For 6 crystals of space group P4mm that contain arsenic, the densities of states near the Fermi level listed in the table are results of calculations carried out with VASP at the r2SCAN level. The structures had been optimised beforehand with PBE, a different method from that of the present calculations. Only the mean atomic mass is independent of the calculations, being determined by the formula alone.

```
crystal     DOS within 0.2 eV of the Fermi level (states/eV per atom)  mean atomic mass (u)
Na2Re2AsP                                                        0.46                    87
Au4SbAs                                                          0.41                   164
Ag4SbAs                                                          0.41                   105
Cu4SbAs                                                          0.32                    75
CoAsO3                                                           0.13                    36
Ca2Hg2SbAs                                                       0.12                   113
```

Knowing the mean atomic mass of a crystal in this set says little about its density of states near the Fermi level, since the two vary without any evident pattern. The density of states near the Fermi level spans the range from 0.12 states/eV per atom for Ca2Hg2SbAs to 0.46 states/eV per atom for Na2Re2AsP.